This table brings together the density of states near the Fermi level, maximum atomic spin moment and distance to the site's neighbours of 7 point defects in crystals that contain strontium. The numbers come from calculations with r2SCAN in the unnamed plane-wave code.

```
crystal    crystal structure                      defect  DOS within 0.4 eV of the Fermi level (states/eV per atom)  max. spin moment of an atom (μB)  mean distance to neighbours (Å)
SrCuO2                P4/mmm  Cr-doped, cell of 32 atoms                                                      0.139                              2.85                            1.964
Sr2TiFeO6              Fm-3m  Ca-doped, cell of 40 atoms                                                      0.160                              3.25                            2.709
Sr2RuSnO6               I4/m  Pb-doped, cell of 40 atoms                                                      0.207                              1.14                            2.200
SrHfP2                  R-3m  Eu-doped, cell of 28 atoms                                                      0.252                              6.66                            2.972
SrRuO3                  Imma   N-doped, cell of 30 atoms                                                      0.293                              1.15                            1.783
Sr3MnN3               P6_3/m   P-doped, cell of 28 atoms                                                      0.311                              1.73                            2.157
SrNi4O8                 R-3m                      25% Co                                                      0.390                              0.37                            1.885
```

At the top of the range, the maximum atomic spin moment of Eu-doped SrHfP2 is largest, at 6.66 μB. At the bottom sits SrNi4O8 with 25% Co, with 0.37 μB. Sorting the table by distance to the site's neighbours shows that the maximum atomic spin moment mostly increases along with it, in the sense that a larger distance to the site's neighbours tends to go with a larger maximum atomic spin moment. Compare Pb-doped Sr2RuSnO6 with Cr-doped SrCuO2: the distance to the site's neighbours is larger for Pb-doped Sr2RuSnO6 (2.200 Å against 1.964 Å), while the maximum atomic spin moment is smaller (1.14 μB against 2.85 μB).